This table gives calculated electron affinity and band gap for 8 films that contain tantalum. The method is PBEsol, and the program is CP2K.

| crystal | crystal structure | film | electron affinity (eV) | band gap (eV) |
|---|---|---|---|---|
| TaCuS3(001) | Pnma | 11.7 Å | 5.291 | 0.3 |
| Ta2O5(010) | Pmmn | 19.5 Å | 4.735 | 0.9 |
| Li2TaSbO6(11-20) | R-3 | 7.8 Å | 5.049 | 2.1 |
| TaAlO4(001) | P2/c | 9.8 Å | 3.692 | 3.1 |
| LiTaO3(11-20) | R3c | 7.7 Å | 3.969 | 3.2 |
| ScTaO4(001) | P2/c | 10.2 Å | 3.538 | 3.3 |
| LaTaO4(010) | Cmc2_1 | 7.3 Å | 3.126 | 3.5 |
| SrTa2O6(10-11) | P-31m | 10.4 Å | 2.838 | 4.4 |

SrTa2O6(10-11) has the largest band gap in the table, 4.4 eV, and TaCuS3(001) has the smallest, at 0.3 eV. The band gap and the electron affinity tend to move in opposite directions: a larger band gap usually comes with a smaller electron affinity. Compare Li2TaSbO6(11-20) with Ta2O5(010): a larger band gap for Li2TaSbO6(11-20) (2.1 eV against 0.9 eV) comes with a larger electron affinity (5.049 eV against 4.735 eV).